Data on crystals that contain copper: densities of states near the Fermi level

The table below gives the densities of states near the Fermi level of 13 crystals that contain copper, calculated with LDA in GPAW with local orbitals. Before these calculations, the crystal structures were relaxed with PBEsol. The mean atomic mass is not a calculated result but follows from the formula.

\begin{tabular}{lrrr}
\hline
crystal & structure & DOS within 0.2 eV of the Fermi level (states/eV per atom) & mean atomic mass (u) \\
\hline
Cu3Mo2 & P4/nmm & 0.6 & 76.51 \\
HfCu & CsCl type & 1.4 & 121.02 \\
ZrCu & CsCl type & 1.3 & 77.39 \\
NbCu & CsCl type & 0.7 & 78.23 \\
Ta2Cu3 & P4/nmm & 0.7 & 110.51 \\
Ga2CuSn & Pmm2 & 0.3 & 80.43 \\
Nb2Cu3 & P4/nmm & 0.8 & 75.29 \\
ZnCu & CsCl type & 0.2 & 64.46 \\
Al2CuSn & P4mm & 0.3 & 59.05 \\
In2CuSn & Pm & 0.4 & 102.97 \\
CuSnBi2 & Pm & 0.5 & 150.05 \\
CuAu2Sn & P4mm & 0.3 & 144.05 \\
Cu3AuGe4 & P2/m & 0.3 & 84.77 \\
\hline
\end{tabular}

No clear pattern links the mean atomic mass to the density of states near the Fermi level in these data. Of the crystals listed, 5 contain tin. Their mean density of states near the Fermi level is 0.4 states/eV per atom, compared with 0.8 states/eV per atom for the others.